## Effective hole mass, effective electron mass and formation energy of crystals that contain scandium

For 9 crystals that contain scandium, the effective hole mass, effective electron mass and formation energy were calculated with PBE using VASP, and the results are collected in the table.

```
crystal               hole mass (mₑ)  electron mass (mₑ)  formation energy (eV/atom)
YSc4GaN6 (P2/c)                  0.5               0.306                       −1.50
LaYSc2O6 (P-3m1)                 1.7               0.974                       −3.51
La2ScAlO6 (P-6m2)                2.3               1.035                       −3.29
Y3Sc2Al6InN12 (P31m)             1.1               0.276                       −1.17
LuScO3 (C2/m)                    1.7               1.253                       −3.54
Sc2HgS4 (P-42m)                  1.5               0.279                       −1.18
LaSc2In2N5 (R3m)                 0.6               0.655                       −0.81
ScAl3N4 (Pm)                     3.2               0.324                       −1.41
La2ScGaO6 (P-6m2)                2.5               0.649                       −3.05
```

Across the table, the effective electron mass was generally smaller for crystals whose formation energy was higher. The tendency did not hold for LaSc2In2N5 and YSc4GaN6. Although the formation energy of LaSc2In2N5 was higher (−0.81 eV/atom, compared with −1.50 eV/atom), its effective electron mass came out larger (0.655 mₑ, compared with 0.306 mₑ). We compared the 4 crystals that contain oxygen with the rest: their mean formation energy was −3.35 eV/atom, compared with −1.21 eV/atom for the others.